Fermi velocity and volume per atom across crystals of three elements

Calculations with rVV10, run in the unnamed code, supply the Fermi velocity and volume per atom of the 6 crystals of three elements in the table.

| crystal | structure | mean Fermi velocity (×10⁵ m/s) | volume per atom (Å³) |
|---|---|---|---|
| Mn2SbBr | P3m1 | 1.390 | 25.224 |
| GeSnTe2 | P4mm | 4.857 | 31.862 |
| NbTeS | R3m | 1.883 | 24.054 |
| TaTeS | R3m | 2.260 | 23.963 |
| Mn2PBr | P3m1 | 1.891 | 22.369 |
| Hg2SeS | R-3m | 4.933 | 23.521 |

In this set, the Fermi velocity does not follow the volume per atom in any recognizable way. Averaged over the 3 crystals that contain tellurium, the volume per atom comes to 26.626 Å³, compared with 23.705 Å³ for the rest.